**Data on density of states near the Fermi level and net spin moment per atom for crystals that contain manganese**

Listed below are 7 crystals that contain manganese with their density of states near the Fermi level and net spin moment per atom, as obtained from LDA (VWN) calculations in FLEUR MaX-R8.1. Structures: relaxed with r2SCAN prior to the calculations reported here. The mean atomic mass is not a calculated result. It follows from the chemical formula.

| crystal | structure | DOS within 0.2 eV of the Fermi level (states/eV per atom) | net moment per atom (μB) | mean atomic mass (u) |
|---|---|---|---|---|
| MnCo2Ge | Heusler | 0.3 | 1.25 | 61 |
| CaMnO2 | P4/mmm | 0.4 | 0.84 | 32 |
| Mn2N | P-31m | 0.9 | 1.29 | 41 |
| Mn5FeSn2 | Amm2 | 1.1 | 2.21 | 71 |
| Mn5FeGe2 | Amm2 | 1.3 | 1.75 | 59 |
| MnCoPd6 | P4/mmm | 1.3 | 0.93 | 94 |
| MnCoPt6 | P4/mmm | 1.4 | 0.89 | 161 |

The net spin moment per atom is largest for Mn5FeSn2 (2.21 μB) and smallest for CaMnO2 (0.84 μB). In this set, the net spin moment per atom shows no clear dependence on the density of states near the Fermi level. Among the 3 crystals that contain cobalt, the net spin moment per atom averages 1.02 μB. The other crystals average 1.52 μB.